Below you'll find densities of states near the Fermi level of 12 crystals of three elements, as calculated with LAK in VASP 6.6.1. Before these runs, all structures were relaxed with r2SCAN. Mean atomic mass in the table comes from the formula, not from the calculations.

| crystal | structure | DOS within 0.2 eV of the Fermi level (states/eV per atom) | mean atomic mass (u) |
|---|---|---|---|
| HfNi4Sn | F-43m | 0.730 | 88.7 |
| Hf2SiC | Imm2 | 0.670 | 99.3 |
| NbMoS4 | Cmmm | 0.643 | 52.8 |
| Ti4CN2 | I4/mmm | 0.577 | 33.1 |
| Ta2Al5Ru | P4/mmm | 0.461 | 74.7 |
| NbSiC | P4/nmm | 0.438 | 44.3 |
| ZrAg5Sn2 | Pmm2 | 0.430 | 108.5 |
| InAuSn | I4/mmm | 0.412 | 143.5 |
| ZrTaN2 | Pmma | 0.400 | 75.0 |
| HfNb2Si6 | C222 | 0.209 | 59.2 |
| W2Si3Ge | Amm2 | 0.072 | 87.4 |
| InCuTe2 | R3m | 0.069 | 108.4 |

Comparing density of states near the Fermi level with mean atomic mass across the table, I don't see a clear pattern. Similar density of states near the Fermi level doesn't guarantee similar mean atomic mass. For NbSiC and ZrAg5Sn2, the density of states near the Fermi level is 0.438 states/eV per atom and 0.430 states/eV per atom, while the mean atomic mass is 44.3 u and 108.5 u. HfNi4Sn has the highest density of states near the Fermi level here (0.730 states/eV per atom), and InCuTe2 the lowest (0.069 states/eV per atom).